Here we look at 11 nitrogen-doped crystals. For each one, the substitution energy, change in volume per atom and distance to the site's neighbours were computed with SevenNet-l3i5, using SevenNet, and the results are collected in the table.

| crystal | crystal structure | defect | substitution energy (eV) | change in volume (%) | mean distance to neighbours (Å) |
|---|---|---|---|---|---|
| SrCaO2 | R-3m | N-doped, cell of 28 atoms | 5.4 | 1.067 | 2.5567 |
| YScO3 | R32 | N-doped, cell of 30 atoms | 5.2 | 0.446 | 2.2503 |
| LuGaIn2O6 | R3 | N-doped, cell of 40 atoms | 4.5 | 0.412 | 2.1675 |
| Ga2InAsP2 | P3m1 | N-doped, cell of 24 atoms | 1.9 | -4.637 | 2.1103 |
| HfO2 | P4_2/nmc | N-doped, cell of 24 atoms | 5.2 | -0.423 | 2.1002 |
| Ge2SnC3 | Cc | N-doped, cell of 36 atoms | -1.2 | -0.102 | 2.0912 |
| Al2O3 | R-3c | N-doped, cell of 40 atoms | 5.6 | 0.645 | 1.9171 |
| TaNbO5 | P2/m | N-doped, cell of 28 atoms | 4.2 | 0.535 | 1.8792 |
| Sc2GaInO6 | Cm | N-doped, cell of 30 atoms | 4.9 | 0.046 | 1.8658 |
| InCu7O4 | P2/m | N-doped, cell of 24 atoms | 2.5 | -0.388 | 1.8335 |
| SiO2 | P3_121 | N-doped, cell of 27 atoms | 5.4 | 0.576 | 1.7353 |

The largest distance to the site's neighbours belongs to N-doped SrCaO2 (2.5567 Å), the smallest to N-doped SiO2 (1.7353 Å). If you look for a link between distance to the site's neighbours and substitution energy here, you will not find a clear one.

These are neutral defects. Their energies are for exchanging atoms with the pure elements.